# Crystals that contain copper and their calculated density and mean nearest-neighbour distance

What you see in the table are the density and mean nearest-neighbour distance of 10 crystals that contain copper, calculated with PET-MAD-S 1.6 using UPET. The mean atomic mass is not a calculated result. It follows directly from the formula.

| crystal | mean atomic mass (u) | density (g/cm³) | mean nearest-neighbour distance (Å) |
|---|---|---|---|
| Al3Cu2 (P-3m1) | 41.61 | 4.7 | 2.456 |
| CaCuSb (P6_3/mmc) | 75.13 | 5.3 | 2.803 |
| Sr2CuO3 (Immm) | 47.80 | 5.5 | 2.137 |
| CaZn4Cu (Cmmm) | 60.86 | 6.1 | 2.621 |
| TlCuTe2 (I-42d) | 130.78 | 6.9 | 2.659 |
| CuBiH4 (R-3m) | 46.09 | 7.5 | 1.847 |
| AlCuAg2 (P2/m) | 76.57 | 8.4 | 2.629 |
| Ni2Cu3 (C2/m) | 61.60 | 9.3 | 2.459 |
| Ni2CuSn (Ama2) | 74.91 | 9.6 | 2.536 |
| ZrCuPb2 (P4/nmm) | 142.29 | 10.9 | 2.887 |

The mean atomic mass and the mean nearest-neighbour distance mostly go up together here. Where the mean atomic mass is higher, the mean nearest-neighbour distance is usually larger too. Not every pair fits. For Sr2CuO3 the mean atomic mass is 47.80 u and for Al3Cu2 it is 41.61 u, so Sr2CuO3 is ahead there. Its mean nearest-neighbour distance, however, is smaller: 2.137 Å for Sr2CuO3, 2.456 Å for Al3Cu2.